Minimum direct gap, minimum optical phonon frequency, lattice thermal conductivity at 300 K and volume per atom for crystals of space group C222

Listed: minimum direct gap, minimum optical phonon frequency, lattice thermal conductivity at 300 K and volume per atom of 6 crystals of space group C222. All values were calculated with r2SCAN in the unnamed plane-wave code.

```
crystal	minimum direct gap (eV)	min. optical phonon at Γ (cm⁻¹)	lattice thermal conductivity at 300 K (W/(m K))	volume per atom (Å³)
Al5InSb6	1.5	54	23	30.323
Al5InAs6	1.9	73	30	23.703
Al5InP6	2.0	95	33	21.315
HfTi3O8	2.7	76	4	12.050
HfSn3O8	3.2	106	18	13.746
Zr3HfO8	4.6	116	11	14.268
```

The volume per atom ranges from 12.050 Å³ for HfTi3O8 to 30.323 Å³ for Al5InSb6. Crystals with a larger volume per atom mostly have a smaller minimum direct gap. Zr3HfO8 and HfTi3O8 run against this. Zr3HfO8 has the larger volume per atom (14.268 Å³ against 12.050 Å³), but its minimum direct gap, 4.6 eV, is larger than the 2.7 eV of HfTi3O8. A mean volume per atom of 25.114 Å³ is found for the 3 crystals that contain indium, against 13.355 Å³ for the rest. A steady rise in the volume per atom is found down the group in Al5InP6 21.315 Å³, Al5InAs6 23.703 Å³, Al5InSb6 30.323 Å³.